**Calculated band gaps for crystals of space group R-3c**

VASP was used to calculate the band gaps of 7 crystals of space group R-3c with r2SCAN+D4, and the results were entered in the table. Structural relaxation had been carried out earlier with a different method, PBE. The mean atomic mass came from the formula alone and needed no calculation.

| crystal | mean atomic mass (u) | band gap (eV) |
|---|---|---|
| AlF3 | 20.99 | 8.4 |
| Cs6Br4O | 103.01 | 2.2 |
| Cs6Cl4O | 86.84 | 2.3 |
| BaMgC2O6 | 28.17 | 5.1 |
| Cs6I4O | 120.10 | 2.2 |
| GaF3 | 31.68 | 5.6 |
| Al2S3 | 30.03 | 2.9 |

The 3 crystals that contain caesium had a mean band gap of 2.2 eV, the others a mean of 5.5 eV. The crystals with the larger band gap generally had the lower mean atomic mass. Compared with BaMgC2O6, GaF3 had a larger band gap, 5.6 eV against 5.1 eV, but a higher mean atomic mass, 31.68 u against 28.17 u, contrary to the tendency.